Properties of crystals that contain indium: density and formation energy

Listed here are 13 crystals that contain indium with their density and formation energy. The values were calculated with PBEsol, using VASP. The mean atomic mass is not a calculated result but follows directly from the formula.

```
crystal         structure  density (g/cm³)  formation energy (eV/atom)  mean atomic mass (u)
CeZn2In3Rh          P-4m2              8.2                      -0.336                 102.6
La2In            P6_3/mmc              7.0                      -0.376                 130.9
VIn3O6                 R3              6.8                      -1.776                  49.1
Ga3InC3             P-6m2              6.1                       0.674                  51.4
Ga3In3Sb4As2           Cm              5.6                      -0.107                  99.2
In2CdSe4            I-42m              5.6                      -0.534                  94.0
NbInS2O2             P2_1              5.3                      -1.500                  50.6
Cs2InAgBr6          Fm-3m              4.9                      -1.292                  96.8
In2B4P3N3              Cm              4.8                      -0.130                  34.0
Al3Ga2In3As6P2         Pm              4.6                      -0.317                  67.3
Ga4In2AsP5             Cm              4.6                      -0.283                  61.5
InCoF4              P-43m              4.1                      -1.678                  41.6
Al5InP6                Cm              2.8                      -0.509                  36.3
```

In this table the highest formation energy belongs to Ga3InC3 (0.674 eV/atom) and the lowest to VIn3O6 (-1.776 eV/atom). The values give no sign of a systematic link between the formation energy and the mean atomic mass. Among the entries, 4 crystals contain gallium. Their mean formation energy is -0.008 eV/atom, while that of the others is -0.903 eV/atom.